Worked example: band gap, lattice parameter a and effective electron mass of crystals of space group P4/mbm that contain oxygen

The table below lists the band gap, lattice parameter a and effective electron mass of 10 crystals of space group P4/mbm that contain oxygen. All values were calculated with PBE in VASP.

```
crystal    band gap (eV)  a (Å)  electron mass (mₑ)
Sr2ZrSnO6            2.7  5.797                0.38
Sr2ZrHfO6            3.8  5.797                0.68
LiTaO3               2.4  5.426                0.45
SrSnO3               1.4  5.745                0.27
HfPbO3               2.3  5.818                0.29
NaTaO3               2.3  5.548                0.43
MgHfO3               2.0  5.572                0.32
Sr2HfSnO6            2.7  5.777                0.36
SrHfO3               3.7  5.782                0.51
Sr2ZrPbO6            1.1  5.879                0.32
```

The smallest effective electron mass in this set, 0.27 mₑ, belongs to SrSnO3, and the largest effective electron mass, 0.68 mₑ, belongs to Sr2ZrHfO6. When the crystals are compared in pairs, the one with the larger effective electron mass usually also has the larger band gap. Not all crystals follow the trend, as NaTaO3 and Sr2HfSnO6 show. The effective electron mass is larger for NaTaO3 (0.43 mₑ versus 0.36 mₑ), but the band gap of NaTaO3, 2.3 eV, is smaller than that of Sr2HfSnO6, 2.7 eV. Some of the crystals considered here exist only on paper, and calculations of this kind cannot show whether all of them can be made.